Calculated density of states near the Fermi level, lattice parameter a and Fermi velocity for crystals of the CsCl type

Below are the density of states near the Fermi level, lattice parameter a and Fermi velocity of 10 crystals of the CsCl type. We calculated them with optB88-vdW, using SIESTA. The mean atomic mass is not a calculated result. It follows directly from the formula.

| crystal | DOS within 0.2 eV of the Fermi level (states/eV per atom) | a (Å) | mean Fermi velocity (×10⁵ m/s) | mean atomic mass (u) |
|---|---|---|---|---|
| AlRh | 0.31 | 3.02 | 5.4 | 64.95 |
| MnSi | 1.02 | 2.82 | 3.8 | 41.51 |
| ZrPd | 1.22 | 3.35 | 4.7 | 98.82 |
| HfPd | 0.95 | 3.32 | 5.3 | 142.46 |
| BeNi | 0.48 | 2.59 | 4.5 | 33.85 |
| CdCu | 0.26 | 3.19 | 14.2 | 87.98 |
| PtRu | 1.51 | 3.12 | 3.9 | 148.07 |
| MgCu | 0.30 | 3.14 | 11.8 | 43.93 |
| MnZn | 0.59 | 2.97 | 3.0 | 60.16 |
| AgRu | 1.69 | 3.16 | 3.3 | 104.47 |

Of all the crystals here, ZrPd has the largest lattice parameter a: 3.35 Å. At the other end sits BeNi, with 2.59 Å. On the whole, a crystal with a higher mean atomic mass also has a larger lattice parameter a. This is a tendency, not a law. Compare PtRu and ZrPd. PtRu has the higher mean atomic mass, 148.07 u against 98.82 u. But its lattice parameter a, 3.12 Å, is smaller than the 3.35 Å of ZrPd. The same happens with AlRh and MgCu. Of the two, AlRh has the higher mean atomic mass: 64.95 u as against 43.93 u. But the lattice parameter a of AlRh is smaller than that of MgCu, at 3.02 Å as against 3.14 Å.